Each of the 6 crystals of two elements in the table was calculated with RPBE using VASP 6.6.1, and the columns give their static permittivity, minimum direct gap, maximum zone-centre phonon frequency without LO shift and electronic permittivity.

```
crystal    structure  static relative permittivity  minimum direct gap (eV)  max. phonon at Γ, no LO shift (cm⁻¹)  electronic relative permittivity
PbF2        fluorite                            50                     4.68                                235.11                               3.2
GaN         wurtzite                            11                     1.62                                638.34                               6.1
SiC3           P-4m2                             9                     1.83                               1027.01                               7.2
AlP      zinc blende                            10                     3.08                                420.31                               8.0
CdF2        fluorite                            11                     3.50                                271.03                               2.8
SiC      zinc blende                            10                     4.51                                767.59                               7.0
```

If the crystals are compared in pairs, the one with the higher maximum zone-centre phonon frequency without LO shift mostly has the lower static permittivity. The trend does not hold for GaN and AlP. With 638.34 cm⁻¹, GaN has the higher maximum zone-centre phonon frequency without LO shift (against 420.31 cm⁻¹ for AlP), but its static permittivity is higher: 11 against 10.